## Mean nearest-neighbour distance, elastic constant C44 and longitudinal speed of sound for a set of crystals of three elements

Calculations with MACE-MPA-0 in MACE give the mean nearest-neighbour distance, elastic constant C44 and longitudinal speed of sound for each of the 10 crystals of three elements in the table.

| crystal | structure | mean nearest-neighbour distance (Å) | C44 (GPa) | longitudinal speed of sound (km/s) |
|---|---|---|---|---|
| Ca2LiGa | Heusler | 3.239 | 26.4 | 4.6 |
| InCuPt | half-Heusler | 2.608 | 14.2 | 3.2 |
| Ga3In5Au4 | P-43m | 2.810 | 15.1 | 2.8 |
| GeSnC3 | R3m | 1.928 | 54.6 | 6.2 |
| Cs2WCl6 | Fm-3m | 2.712 | 3.9 | 1.7 |
| CoAgSn2 | P-3m1 | 2.637 | 39.0 | 3.8 |
| Zr3Mo2Si3 | P6_3/mcm | 2.681 | 55.0 | 6.5 |
| WGeC2 | P-4m2 | 1.987 | 77.7 | 5.6 |
| Ta2AsP | P-6m2 | 2.551 | 149.5 | 5.4 |
| Al2Ni2Cu | P3m1 | 2.405 | 49.4 | 5.9 |

No crystal in the table has an elastic constant C44 above that of Ta2AsP, which is 149.5 GPa, and none has one below that of Cs2WCl6, which is 3.9 GPa. Crystals with a higher longitudinal speed of sound tend to have a higher elastic constant C44 as well, though not without exception. Compare GeSnC3 with Ta2AsP: the longitudinal speed of sound is higher for GeSnC3 (6.2 km/s) than for Ta2AsP (5.4 km/s), while the elastic constant C44 of GeSnC3 (54.6 GPa) is lower than that of Ta2AsP (149.5 GPa). This is an exception to the tendency.